### Calculated change in volume per atom, substitution energy and density of states near the Fermi level across point defects in crystals that contain germanium

Calculations with LDA in CP2K 2026.2 supply the change in volume per atom, substitution energy and density of states near the Fermi level of 7 point defects in crystals that contain germanium, which the following table sets side by side.

| crystal | crystal structure | defect | change in volume (%) | substitution energy (eV) | DOS within 0.4 eV of the Fermi level (states/eV per atom) |
|---|---|---|---|---|---|
| Si4GeC | P3m1 | Sb-doped, cell of 24 atoms | 2.655 | 0.831 | 0.13 |
| Ge4SnC | P3m1 | Sb-doped, cell of 24 atoms | 1.181 | 0.238 | 0.18 |
| GeSb2Te4 | R-3m | Bi-doped, cell of 28 atoms | 0.737 | -0.012 | 0.42 |
| Si3Ge2Sn | P3m1 | Sb-doped, cell of 24 atoms | -0.102 | 0.477 | 0.16 |
| Si3Ge2SnC2 | Pmm2 | P-doped, +3% biaxial strain in the (001) plane, cell of 32 atoms | -0.284 | -0.224 | 0.21 |
| Si4Ge3C | R3m | Co-doped, cell of 32 atoms | -2.043 | 1.075 | 0.17 |
| Ge | diamond | B-doped, cell of 32 atoms | -3.063 | 0.806 | 0.14 |

Between B-doped Ge, at -3.063 %, and Sb-doped Si4GeC, at 2.655 %, lie the changes in volume per atom of all the other crystals. Knowing the change in volume per atom of a crystal here tells us little about its substitution energy. All defects here carry no charge, and their energies assume that atoms are exchanged with the pure elements.